### Worked example: volume per atom and minimum direct gap of crystals that contain tellurium

For this exercise we calculated the volume per atom and minimum direct gap of 17 crystals that contain tellurium with LDA, using SIESTA, and collected the results in the table. No calculation is behind the mean atomic mass. The formula of each crystal determines it.

```
crystal              mean atomic mass (u)  volume per atom (Å³)  minimum direct gap (eV)
Mg6TeSe5 (R3)                          56                  27.0                    2.350
AlSiTe (R-3m)                          61                  26.5                    1.171
Al2TeSe (P-6m2)                        65                  27.2                    1.082
BTe (P-3m1)                            69                  20.4                    2.451
ZnBeTeSe (Pmm2)                        70                  21.4                    1.640
NaCuTe (P4/nmm)                        71                  21.0                    0.847
Zn5TeSe3S (Imm2)                       72                  22.6                    1.120
MgZnTe2 (P-4m2)                        86                  30.4                    1.643
NaIn2CuTe2Se2 (C2)                     91                  29.1                    0.350
Cd5TeSe2S2 (I-4m2)                     91                  27.1                    0.511
Sc4GeTe7 (P-3m1)                       95                  27.6                    0.878
W2TeSe3 (Pmc2_1)                      122                  20.9                    1.015
GeBi2Sb2Te7 (P-3m1)                   136                  31.1                    0.179
SnPb4TeSe4 (R3m)                      139                  28.7                    0.167
Pb6TeSe5 (P-6m2)                      147                  35.4                    0.790
SnPb4Te4Se (R3m)                      154                  31.4                    0.421
Hg2PbTe2Se (Imm2)                     157                  35.8                    0.573
```

Compare the mean atomic mass with the volume per atom: where one is higher, the other is usually larger too. A counterexample is found in W2TeSe3 and Al2TeSe: 122 u against 65 u in mean atomic mass, so W2TeSe3 has the higher mean atomic mass, but 20.9 Å³ against 27.2 Å³ in volume per atom, so its volume per atom is smaller. The volume per atom is largest for Hg2PbTe2Se, at 35.8 Å³, and smallest for BTe, at 20.4 Å³.